# Calculated lattice parameter a and band gap for crystals of space group P4_2/mnm

Calculations with r2SCAN+D3(BJ) in the unnamed code provide the lattice parameter a and band gap of 11 crystals of space group P4_2/mnm, which are given in the table below.

| crystal | a (Å) | band gap (eV) |
|---|---|---|
| Se | 5.855 | 0.0 |
| S | 5.495 | 0.0 |
| IrO2 | 4.476 | 0.0 |
| VO2 | 4.528 | 0.0 |
| MgBi2O6 | 4.824 | 0.2 |
| ZnO | 5.486 | 1.2 |
| SnO2 | 4.747 | 1.8 |
| MgSb2O6 | 4.651 | 2.2 |
| TiO2 | 4.582 | 2.2 |
| ZrO2 | 4.855 | 4.1 |
| BeO | 4.586 | 8.2 |

Knowing the band gap of a crystal in this table does not allow a reliable estimate of its lattice parameter a.